This table collects calculated density of states near the Fermi level and Fermi velocity for 6 elemental crystals. The calculations were carried out in PySCF with PBE. Prior to the calculations reported here, each structure was relaxed with r2SCAN.

```
crystal  structure  DOS within 0.2 eV of the Fermi level (states/eV per atom)  mean Fermi velocity (×10⁵ m/s)
Zn             hcp                                                      0.186                          15.014
W              bcc                                                      0.446                           8.050
Hf             hcp                                                      0.728                           4.467
Ru             hcp                                                      0.749                           6.958
W              hcp                                                      0.954                           5.253
W              fcc                                                      1.281                           4.710
```

The Fermi velocity is highest for Zn, at 15.014 ×10⁵ m/s, and lowest for Hf, at 4.467 ×10⁵ m/s. In most cases a higher density of states near the Fermi level goes with a lower Fermi velocity. W (hcp) and Hf are a case where the tendency fails, since W (hcp) has the higher density of states near the Fermi level (0.954 states/eV per atom compared with 0.728 states/eV per atom) but a Fermi velocity that is higher (5.253 ×10⁵ m/s compared with 4.467 ×10⁵ m/s).